Crystals that contain lithium, band gap and density

The table below gives band gap and density for 10 crystals that contain lithium, all calculated with PBEsol using VASP 6.6.1.

| crystal | structure | band gap (eV) | density (g/cm³) |
|---|---|---|---|
| LiAuSb | half-Heusler | 0.0 | 8.5 |
| LiAuSb | P4_222 | 0.0 | 8.2 |
| LiYZn4Ge4 | P4mm | 0.0 | 5.9 |
| Li2NbBiSe6 | P4/m | 0.0 | 5.2 |
| NaLi2Te3 | P-62m | 0.0 | 4.3 |
| KLiTe2 | P6_3/mmc | 0.0 | 3.7 |
| Na3LiVInO6 | P1 | 2.6 | 3.2 |
| Li2MnF6 | Cmmm | 1.1 | 3.1 |
| Li2SnS3 | Cmc2_1 | 2.2 | 2.9 |
| LiBrF6 | R-3 | 3.7 | 2.8 |

Sorting by band gap puts the crystals roughly, but not exactly, in order of falling density. One case against the trend: for Na3LiVInO6 the band gap is 2.6 eV and the density is 3.2 g/cm³, for Li2MnF6 the band gap is 1.1 eV and the density is 3.1 g/cm³. The larger band gap here comes with the higher density. Density ranges from 2.8 g/cm³ for LiBrF6 up to 8.5 g/cm³ for LiAuSb (half-Heusler).